Calculated values of formation energy, density and volume per atom for crystals of space group P2_1/m

Calculations with PET-MAD-S 1.6 in UPET 0.3.1 yield the formation energy, density and volume per atom for 16 crystals of space group P2_1/m. These values make up the table.

| crystal | formation energy (eV/atom) | density (g/cm³) | volume per atom (Å³) |
|---|---|---|---|
| Zr2HfN3 | -1.9640 | 9.3 | 12.0 |
| ZrHfTiN3 | -1.9416 | 8.9 | 11.1 |
| TaNbSe3 | -0.9383 | 8.2 | 20.7 |
| SiSn2Pb | 0.1882 | 6.0 | 32.7 |
| GeSn2N4 | 0.1052 | 5.7 | 15.3 |
| NbMoS3 | -1.0830 | 5.4 | 17.4 |
| In2AsP | -0.2577 | 5.1 | 27.3 |
| Ga2AsP | -0.3350 | 4.7 | 21.6 |
| SiGe2Sb4 | 0.3487 | 4.7 | 33.4 |
| TiVSi4 | -0.4294 | 4.4 | 13.4 |
| Sc3AlN4 | -1.9837 | 4.3 | 10.5 |
| Si4Ge3Sn | 0.0578 | 4.1 | 22.8 |
| Si5Sn | 0.0812 | 3.2 | 22.3 |
| SiGe2P4 | 0.1885 | 3.1 | 23.0 |
| Al2AsP | -0.3557 | 3.0 | 22.5 |
| Si5Ge | 0.0014 | 2.9 | 20.6 |

- As a rule, a larger volume per atom goes with a higher formation energy, though the rule need not hold for every pair.
- Compare Al2AsP with GeSn2N4. The volume per atom is 22.5 Å³ for Al2AsP and 15.3 Å³ for GeSn2N4. The formation energy, however, is -0.3557 eV/atom for Al2AsP and 0.1052 eV/atom for GeSn2N4, so it is lower for Al2AsP.
- The formation energy is highest for SiGe2Sb4 (0.3487 eV/atom). It is lowest for Sc3AlN4 (-1.9837 eV/atom).